## Computed Debye temperature and electron–phonon coupling constant for crystals of the CsCl type

Here are Debye temperature and electron–phonon coupling constant of 10 crystals of the CsCl type. Every number comes from an r2SCAN calculation in the unnamed plane-wave code.

\begin{tabular}{lrr}
\hline
crystal & elastic Debye temperature (K) & electron–phonon coupling λ \\
\hline
YMg & 311.5 & 0.386 \\
CaLi & 276.3 & 0.171 \\
LiLu & 214.5 & 0.297 \\
LuAg & 219.1 & 0.313 \\
AlPd & 379.2 & 0.431 \\
TaNb & 250.9 & 1.224 \\
AlRu & 538.6 & 0.389 \\
ScRu & 363.8 & 0.367 \\
MgAu & 226.8 & 0.392 \\
GaCo & 442.4 & 0.114 \\
\hline
\end{tabular}

Of all entries, AlRu has the highest Debye temperature, at 538.6 K. LiLu has the lowest, at 214.5 K. Sorted by Debye temperature, the electron–phonon coupling constant values are scattered without a clear pattern.